The values in the table were obtained from PBE calculations in SIESTA 5.4.2 and cover the net spin moments per atom of 9 crystals of space group P-6m2 that contain iron. Before these calculations, the structures were relaxed with PBEsol. The column for mean atomic mass was filled in from the formulas, not from the calculations.

```
crystal	mean atomic mass (u)	net moment per atom (μB)
TaMnFe4	76.5	1.623
NbMnFe4	61.9	1.594
FeCo2Ni	58.1	1.573
FeNiPt2	126.2	1.048
YGaFe3Bi	89.2	1.028
Mn2FeCoGe2	61.7	0.982
Y2MnFeO6	38.5	0.829
LaFeNi4	71.6	0.642
FeNiIr2	124.7	0.355
```

Comparing the mean atomic mass with the net spin moment per atom gave no clear pattern for the crystals in the table. NbMnFe4 and Mn2FeCoGe2 had nearly the same mean atomic mass (61.9 u and 61.7 u) but a clearly different net spin moment per atom: 1.594 μB against 0.982 μB. The largest net spin moment per atom in the table was found for TaMnFe4 (1.623 μB), the smallest net spin moment per atom for FeNiIr2 (0.355 μB).